Calculated elastic constant C44 and electron mean free path at 300 K of crystals of space group P6_3/mmc that contain nitrogen

The table below lists the elastic constant C44 and electron mean free path at 300 K of 12 crystals of space group P6_3/mmc that contain nitrogen, all calculated with PBEsol in the unnamed plane-wave code.

| crystal | C44 (GPa) | electron mean free path at 300 K (nm) |
|---|---|---|
| ZrHfN2 | 191 | 23.0 |
| Ti2AlN | 135 | 8.7 |
| Hf2InN | 103 | 8.4 |
| Zr2AlN | 114 | 7.8 |
| Nb2AlN | 156 | 7.4 |
| Zr2RuN | 57 | 6.7 |
| Ti3AlN2 | 145 | 4.1 |
| V2InN | 103 | 3.4 |
| Ti3GaN2 | 142 | 3.2 |
| Ti3InN2 | 119 | 3.1 |
| ScTi2N | 47 | 2.2 |
| TiMoN2 | 240 | 1.9 |

The electron mean free path at 300 K and the elastic constant C44 show no clear relation to each other in this table.